Here are 12 films with (100) faces that contain oxygen with their mean nearest-neighbour distance and surface energy. Every value comes from a PET-MAD-S 1.6+D3(BJ) calculation in UPET.

| crystal | crystal structure | film | mean nearest-neighbour distance (Å) | surface energy (J/m²) |
|---|---|---|---|---|
| MgZn3Hg2O6(100) | C2 | 10.1 Å | 1.9502 | 0.86 |
| AlGaO3(100) | C2/m | 11.8 Å | 1.8363 | 1.03 |
| SrHfO3(100) | Pnma | 8.6 Å | 2.1031 | 1.70 |
| HfWO4(100) | P2_1 | 5.0 Å | 1.9624 | 1.43 |
| GeSnO4(100) | Cmmm | 12.9 Å | 1.8989 | 1.49 |
| CsLiTeO4(100) | I-4 | 6.0 Å | 1.9634 | 0.34 |
| NbVO5(100) | Pmn2_1 | 5.6 Å | 1.7221 | 0.67 |
| LuYV2O8(100) | I-4m2 | 3.6 Å | 1.7994 | 0.88 |
| GeO2(100) | rutile | 4.4 Å | 1.8104 | 1.30 |
| NbAlO4(100) | C2/m | 17.5 Å | 1.8560 | 1.76 |
| NbVBi2O8(100) | I-4m2 | 3.7 Å | 1.8498 | 0.56 |
| CaLi2SiO4(100) | I-42m | 5.0 Å | 1.7686 | 1.33 |

In this table, mean nearest-neighbour distance and surface energy show no clear relation.